**Gap between filled and empty levels, outward shift of the neighbours and maximum atomic spin moment of gallium vacancies from calculation**

Listed below are 8 gallium vacancies with their gap between filled and empty levels, outward shift of the neighbours and maximum atomic spin moment, all calculated with PBE in GPAW 26.7.0.

\begin{tabular}{lrrrrr}
\hline
crystal & crystal structure & defect & gap between filled and empty levels (eV) & mean outward shift of neighbours (Å) & max. spin moment of an atom (μB) \\
\hline
Ga2S3 & Cc & Ga vacancy (site 1 of 2), cell of 29 atoms & 0.127 & -0.249 & 0.18 \\
Ga2CdS4 & I-4 & Ga vacancy (site 2 of 2), cell of 34 atoms & 0.111 & 0.008 & 0.32 \\
Ga2SeS & – & Ga vacancy (next to 1 Ga, 2 S and 1 Se), sheet, cell of 35 atoms & 0.082 & -0.246 & 0.13 \\
AlGa3S6 & Cm & Ga vacancy (site 3 of 3), cell of 29 atoms & 0.062 & -0.100 & 0.20 \\
NbGaC2 & P6\_3mc & Ga vacancy, cell of 31 atoms & 0.000 & 0.317 & 0.12 \\
GaInSe2 & – & Ga vacancy, sheet, cell of 31 atoms & 0.000 & -0.612 & 0.03 \\
Ga7Te10 & R32 & Ga vacancy (site 1 of 3), cell of 33 atoms & 0.000 & 0.151 & 0.05 \\
Ga2CdTe4 & I-4 & Ga vacancy (site 2 of 2), cell of 34 atoms & 0.000 & -0.554 & 0.09 \\
\hline
\end{tabular}

Gap between filled and empty levels and maximum atomic spin moment tend to rise together here: where the gap between filled and empty levels is larger, the maximum atomic spin moment is usually larger too. Consider the Ga vacancy in Ga2S3 and the Ga vacancy in Ga2CdS4. Although the gap between filled and empty levels of the Ga vacancy in Ga2S3 is larger (0.127 eV against 0.111 eV), its maximum atomic spin moment is smaller: 0.18 μB against 0.32 μB.